Listed here are 15 crystals of space group Fm-3m with their minimum direct gap, density and volume per atom, as calculated with LDA in CP2K 2026.2.

```
crystal     minimum direct gap (eV)  density (g/cm³)  volume per atom (Å³)
ZrTiPb2O6                      2.29             8.48                 12.71
Ca6BiSbN2                      0.20             4.55                 21.89
Rb2KBiF6                       4.65             4.41                 20.06
Cs2YAgCl6                      3.82             4.00                 28.05
Cs2LaAgCl6                     3.63             3.97                 30.36
Cs2SnCl6                       2.22             3.94                 27.98
Cs2AlInCl6                     2.94             3.66                 28.14
Rb2SnCl6                       2.02             3.56                 26.03
Rb2LaAgCl6                     3.56             3.49                 29.99
NaSbF6                         4.58             3.10                 17.32
K2SiF6                         7.85             3.07                 13.24
K2SnCl6                        1.92             3.02                 25.03
K2LaAgCl6                      3.39             2.99                 29.82
Mg2FeH6                        1.89             2.90                  7.03
K3Sb                           1.04             2.87                 34.59
```

I find no clear connection between density and volume per atom among these crystals. The density of a crystal is its mean atomic mass in u divided by its volume per atom in Å³, times 1.6605 to give g/cm³. In the series K2SnCl6 25.03 Å³, Rb2SnCl6 26.03 Å³, Cs2SnCl6 27.98 Å³ a single element is replaced by the next one down its group each time, and each replacement raises the volume per atom. Averaged over the 8 crystals that contain chlorine, the volume per atom comes to 28.18 Å³, against 18.12 Å³ for the rest. The volume per atom ranges from 7.03 Å³ for Mg2FeH6 to 34.59 Å³ for K3Sb.